### Bulk modulus and mean nearest-neighbour distance of crystals of space group F-43m that contain germanium

PET-OMAD-S calculations in UPET 0.3.1 gave the bulk modulus and mean nearest-neighbour distance listed here for 9 crystals of space group F-43m that contain germanium.

| crystal | bulk modulus (GPa) | mean nearest-neighbour distance (Å) |
|---|---|---|
| ZrSi4GeN8 | 261.78 | 1.90 |
| Hf5GeN8 | 219.36 | 2.04 |
| Si7GeC8 | 208.43 | 1.89 |
| GeSn5N8 | 180.45 | 2.05 |
| Li2AuGe | 70.36 | 2.66 |
| Li2CuGe | 64.93 | 2.54 |
| Li2AgGe | 58.14 | 2.68 |
| Li2ZnGe | 51.22 | 2.63 |
| GeSn14C | 45.99 | 2.59 |

The highest bulk modulus belongs to ZrSi4GeN8 at 261.78 GPa, the lowest bulk modulus to GeSn14C at 45.99 GPa. A larger mean nearest-neighbour distance tends to go with a lower bulk modulus. Li2AuGe goes against this: its mean nearest-neighbour distance is larger than that of GeSn14C (2.66 Å against 2.59 Å), yet its bulk modulus is higher (70.36 GPa against 45.99 GPa). Averaged over the 3 crystals that contain nitrogen, the bulk modulus is 220.53 GPa. For the others it is 83.18 GPa. With one element replaced by the next in its group, the bulk modulus follows no single direction: Li2CuGe 64.93 GPa, Li2AgGe 58.14 GPa, Li2AuGe 70.36 GPa.